I used UPET with PET-MAD-S 1.6 to calculate the shear modulus, mean nearest-neighbour distance and minimum optical phonon frequency of 13 crystals that contain magnesium, and the table lists the results.

| crystal | shear modulus (GPa) | mean nearest-neighbour distance (Å) | min. optical phonon at Γ (cm⁻¹) |
|---|---|---|---|
| RbMgF3 (cubic perovskite) | 50.08 | 2.196 | 157 |
| YMgScOs (F-43m) | 31.73 | 2.980 | 110 |
| LuYMgOs (F-43m) | 29.02 | 3.026 | 94 |
| Mg10TlCd (C2) | 18.43 | 3.129 | 51 |
| MgSn2Bi2 (R-3m) | 20.31 | 3.065 | 49 |
| Mg2Zn3Te4S (Cm) | 19.95 | 2.559 | 43 |
| Mg3Zn3Se2S4 (P3m1) | 24.07 | 2.405 | 34 |
| Mg5Te4S (R3m) | 13.80 | 2.687 | 26 |
| Mg2Cu4Se3S3 (P3m1) | 17.73 | 2.331 | 26 |
| Mg2Cd4Se3S3 (P3m1) | 16.48 | 2.544 | 26 |
| Mg5Cd3S8 (P3m1) | 18.29 | 2.471 | 25 |
| MgZnGeSb2 (P-6m2) | 8.76 | 2.649 | 16 |
| Mg3GaAs (Pm-3m) | 15.07 | 2.701 | -119 |

The minimum optical phonon frequency ranges from -119 cm⁻¹ for Mg3GaAs to 157 cm⁻¹ for RbMgF3. The table shows a general trend of higher shear moduli in crystals with higher minimum optical phonon frequencies.

Compared with Mg3Zn3Se2S4, Mg10TlCd has a higher minimum optical phonon frequency, 51 cm⁻¹ against 34 cm⁻¹. Its shear modulus, however, is lower: 18.43 GPa for Mg10TlCd and 24.07 GPa for Mg3Zn3Se2S4. Mg5Te4S and Mg5Cd3S8 form another exception. In my results the minimum optical phonon frequency of Mg5Te4S is 26 cm⁻¹ and that of Mg5Cd3S8 is 25 cm⁻¹, making it the higher minimum optical phonon frequency of the two. The shear modulus of Mg5Te4S, however, is 13.80 GPa, which is lower than the 18.29 GPa found for Mg5Cd3S8. The phonon frequencies are tabulated below. By the usual convention, a negative value marks an imaginary frequency, which indicates that the structure is not stable in this arrangement.